# Calculated c-axis product of resistivity and mean free path and c-axis Drude plasma energy for crystals of space group P4/mmm

Calculated with PBEsol in GPAW: c-axis product of resistivity and mean free path and c-axis Drude plasma energy for 10 crystals of space group P4/mmm.

```json
[
  {"crystal": "AlIn", "c-axis product of resistivity and mean free path (×10⁻¹⁶ Ω m²)": 5.011, "c-axis Drude plasma energy (eV)": 12.801},
  {"crystal": "TiCu", "c-axis product of resistivity and mean free path (×10⁻¹⁶ Ω m²)": 7.483, "c-axis Drude plasma energy (eV)": 5.644},
  {"crystal": "AlGaNi2", "c-axis product of resistivity and mean free path (×10⁻¹⁶ Ω m²)": 7.620, "c-axis Drude plasma energy (eV)": 6.923},
  {"crystal": "TlCd", "c-axis product of resistivity and mean free path (×10⁻¹⁶ Ω m²)": 7.732, "c-axis Drude plasma energy (eV)": 9.362},
  {"crystal": "AlNiCu2", "c-axis product of resistivity and mean free path (×10⁻¹⁶ Ω m²)": 8.097, "c-axis Drude plasma energy (eV)": 5.497},
  {"crystal": "TiVB2", "c-axis product of resistivity and mean free path (×10⁻¹⁶ Ω m²)": 8.402, "c-axis Drude plasma energy (eV)": 5.968},
  {"crystal": "LiCu", "c-axis product of resistivity and mean free path (×10⁻¹⁶ Ω m²)": 8.880, "c-axis Drude plasma energy (eV)": 7.096},
  {"crystal": "NiCu2Pt", "c-axis product of resistivity and mean free path (×10⁻¹⁶ Ω m²)": 9.309, "c-axis Drude plasma energy (eV)": 5.271},
  {"crystal": "Al2PtMo", "c-axis product of resistivity and mean free path (×10⁻¹⁶ Ω m²)": 17.487, "c-axis Drude plasma energy (eV)": 3.862},
  {"crystal": "TiMoGe4", "c-axis product of resistivity and mean free path (×10⁻¹⁶ Ω m²)": 21.397, "c-axis Drude plasma energy (eV)": 3.404}
]
```

Of all entries, TiMoGe4 has the largest c-axis product of resistivity and mean free path, 21.397 ×10⁻¹⁶ Ω m², and AlIn the smallest c-axis product of resistivity and mean free path, 5.011 ×10⁻¹⁶ Ω m². On the whole, c-axis Drude plasma energy runs against c-axis product of resistivity and mean free path: the larger the c-axis product of resistivity and mean free path, the lower the c-axis Drude plasma energy, with exceptions. LiCu and TiCu go against this: LiCu has the larger c-axis product of resistivity and mean free path (8.880 ×10⁻¹⁶ Ω m² against 7.483 ×10⁻¹⁶ Ω m²) but the higher c-axis Drude plasma energy (7.096 eV against 5.644 eV).